# Crystals that contain nitrogen: minimum direct gaps

For 10 crystals that contain nitrogen, the table gives minimum direct gaps. The values come from LDA calculations run in SIESTA. Before these calculations, all structures had been relaxed with rev-vdW-DF2. The mean atomic mass follows directly from each formula and is not a result of the calculations.

```
crystal,structure,mean atomic mass (u),minimum direct gap (eV)
AlB5N6,Cm,13.76,2.8
B6PN5,R32,13.82,1.8
AlB3N4,Pmm2,14.43,2.8
AlB2N3,C2/m,15.10,3.1
B6AsN5,R32,17.48,1.5
InB7N8,Amm2,18.91,0.9
B6SbN5,R32,21.39,0.8
Sc3AlB2N6,Amm2,22.29,0.6
AlGa3B2N6,Amm2,28.48,2.2
AlIn3B2N6,Amm2,39.76,0.2
```

On the whole, mean atomic mass runs against minimum direct gap: where the minimum direct gap is larger, the mean atomic mass tends to be lower. AlGa3B2N6 and InB7N8 go against this: AlGa3B2N6 has the larger minimum direct gap of the two (2.2 eV against 0.9 eV), yet its mean atomic mass is higher, 28.48 u against 18.91 u. Some of these crystals exist only on paper, and calculations like these cannot show which ones can be made.